Longitudinal speed of sound, elastic constant C13 and density of states near the Fermi level calculated for crystals of space group R-3m

The table contains 12 crystals of space group R-3m together with their longitudinal speed of sound, elastic constant C13 and density of states near the Fermi level, which were calculated with PBEsol in VASP 6.6.1.

| crystal | longitudinal speed of sound (km/s) | C13 (GPa) | DOS within 0.2 eV of the Fermi level (states/eV per atom) |
|---|---|---|---|
| Li3Ga2 | 5.0 | 7.0 | 0.2 |
| Y2C | 4.6 | 21.8 | 0.9 |
| CdPbTe2 | 3.1 | 39.8 | 0.1 |
| Li2GaNi3 | 5.6 | 64.7 | 0.6 |
| Al3Ag | 5.4 | 77.9 | 0.4 |
| Mg2Ni3B | 6.8 | 84.8 | 0.5 |
| HfNiSi4 | 6.1 | 85.8 | 0.3 |
| Mg2Ni3N | 6.1 | 86.2 | 0.5 |
| Ni2PtSi4 | 6.0 | 93.1 | 0.3 |
| AlSbN2 | 6.5 | 120.6 | 0.2 |
| Ti3N2 | 8.1 | 126.5 | 0.5 |
| Ti3Co4Cu | 5.8 | 139.3 | 0.8 |

The highest longitudinal speed of sound in the table was found for Ti3N2, at 8.1 km/s, while the lowest longitudinal speed of sound was that of CdPbTe2, at 3.1 km/s. Crystals with a higher elastic constant C13 tended to have a higher longitudinal speed of sound as well. This did not hold for Ti3Co4Cu and Mg2Ni3B. The elastic constant C13 of Ti3Co4Cu was higher, 139.3 GPa against 84.8 GPa, yet its longitudinal speed of sound was lower, 5.8 km/s against 6.8 km/s. Splitting the table into the 3 crystals that contain nitrogen and the rest gave a mean longitudinal speed of sound of 6.9 km/s for the first group and 5.4 km/s for the second.